Here are calculated values for 6 crystals of space group Pmm2 that contain oxygen, covering lattice parameter a and density, obtained with PBEsol using SIESTA 5.4.2.

| crystal | a (Å) | density (g/cm³) |
|---|---|---|
| Ba2TaBiO6 | 4.07 | 7.22 |
| RbGaSeO | 3.35 | 4.40 |
| Zr3HfO8 | 3.59 | 7.24 |
| Ba2HfTiO6 | 4.08 | 7.30 |
| KGaSeO | 3.33 | 3.80 |
| CsGaSeO | 3.41 | 4.92 |

Looking at the lattice parameter a, the extremes are Ba2HfTiO6 at 4.08 Å and KGaSeO at 3.33 Å. On the whole, a larger lattice parameter a goes along with a higher density in this set. The trend breaks for Ba2TaBiO6 relative to Zr3HfO8, where a larger lattice parameter a (4.07 Å rather than 3.59 Å) comes with a density that is lower, namely 7.22 g/cm³ rather than 7.24 g/cm³. Averaged over the 3 entries that contain selenium, the lattice parameter a is 3.36 Å, while the remaining crystals average 3.91 Å.